The table below lists the volume per atom and density of 10 crystals that contain titanium, which I calculated with MACE-MPA-0+D3(BJ) in MACE.

```
crystal	volume per atom (Å³)	density (g/cm³)
HfTiBr2N2 (Pmm2)	19.333	5.929
HfTiO4 (Pc)	10.867	7.395
ZrTiO4 (Cmmm)	11.792	4.767
ZrHf2TiO8 (C222)	13.601	6.349
SrTiAl2O6 (I-42m)	9.983	4.748
Ba2ZrTiO6 (Amm2)	13.984	6.053
TiGeO4 (F-43m)	22.942	2.226
HfTi2SnO8 (Imm2)	11.487	6.276
Sr2TiMnO6 (Fm-3m)	11.602	5.354
HfTi2SiO8 (Pm)	10.290	5.787
```

For these crystals, knowing the density says little about the volume per atom. To convert, I divide the mean atomic mass, in u, by the volume per atom, in Å³, and multiply by 1.6605. The result is the density in g/cm³. I obtain the highest density for HfTiO4, with 7.395 g/cm³, and the lowest for TiGeO4, with 2.226 g/cm³.